For 13 silver-doped crystals, density of states near the Fermi level and distance to the site's neighbours were computed. The method was PBEsol, and the program was VASP. The table shows the results.

| crystal | crystal structure | defect | DOS within 0.4 eV of the Fermi level (states/eV per atom) | mean distance to neighbours (Å) |
|---|---|---|---|---|
| CoSi2 | fluorite | Ag-doped, cell of 24 atoms | 0.3 | 2.50 |
| NiCu | P4/mmm | Ag-doped, cell of 32 atoms | 1.4 | 2.56 |
| NiPtSi2 | P4mm | Ag-doped, cell of 32 atoms | 0.3 | 2.57 |
| LiRh2As | Heusler | Ag-doped, cell of 32 atoms | 0.5 | 2.58 |
| Cu | fcc | Ag-doped, cell of 27 atoms | 0.3 | 2.58 |
| TiFe | CsCl type | Ag-doped, cell of 32 atoms | 0.5 | 2.62 |
| SrPdPtAs2 | Cmme | Ag-doped, cell of 30 atoms | 0.5 | 2.62 |
| TiAl3Cu | P3m1 | Ag-doped, cell of 30 atoms | 0.6 | 2.74 |
| CuAuSn2 | R3 | Ag-doped, cell of 24 atoms | 0.3 | 2.77 |
| AlPtMo6 | Pm-3 | Ag-doped, cell of 32 atoms | 0.7 | 2.79 |
| Ta2W2Mo | R3m | Ag-doped, cell of 35 atoms | 0.6 | 2.79 |
| Mg2Al5 | I4/mmm | Ag-doped, cell of 35 atoms | 0.4 | 2.92 |
| Ba2ZrNbO6 | P4/mmm | Ag-doped, cell of 40 atoms | 0.2 | 2.98 |

Ag-doped Ba2ZrNbO6 has the largest distance to the site's neighbours in the table, 2.98 Å. The smallest distance to the site's neighbours belongs to Ag-doped CoSi2, with 2.50 Å. No clear link between the distance to the site's neighbours and the density of states near the Fermi level appears here. For Ag-doped NiCu and Ag-doped NiPtSi2, the distance to the site's neighbours is close: 2.56 Å and 2.57 Å. The density of states near the Fermi level, however, is 1.4 states/eV per atom for Ag-doped NiCu and 0.3 states/eV per atom for Ag-doped NiPtSi2. Split the table by whether the crystals contain aluminium. The 3 that do have a mean distance to the site's neighbours of 2.82 Å. The others have a mean of 2.66 Å.